## Crystals of space group R3m: band gaps

For 10 crystals of space group R3m we have calculated the band gaps with AM05, using SIESTA 5.4.2, and the results are collected in the following table. The structures used here are not relaxed with the present method but had been relaxed earlier with rev-vdW-DF2. The mean atomic mass in the table is not a result of the calculations. It follows directly from the formula.

```
crystal    band gap (eV)  mean atomic mass (u)
Ga2Ge2Te5           0.00                 102.5
Sc2Ge2Te5           0.00                  97.0
Ge2Bi2Te5           0.23                 133.5
GeSb2Se4            0.28                  90.3
GeSb2Te3S           0.29                 104.4
HgSnS2              0.66                  95.9
PbSnS2              0.76                  97.5
CdSnS2              0.82                  73.8
ZnSnS2              0.90                  62.1
WS2                 1.02                  82.7
```

Along the series ZnSnS2 0.90 eV, CdSnS2 0.82 eV, HgSnS2 0.66 eV, in which a single element moves down its group, the band gap goes down with every step. On the whole, the band gap is smaller where the mean atomic mass is higher. This is a tendency, not a strict law. The tendency does not hold for GeSb2Te3S and Sc2Ge2Te5. Here the crystal with the higher mean atomic mass, GeSb2Te3S (104.4 u against 97.0 u), has the larger band gap: 0.29 eV against 0.00 eV. Among the 5 crystals that contain germanium, the mean band gap is 0.16 eV. The remaining crystals have a mean of 0.83 eV. The mean atomic mass of Sc2Ge2Te5 (97.0 u) is close to that of HgSnS2 (95.9 u). Their band gap, however, differs clearly, 0.00 eV against 0.66 eV.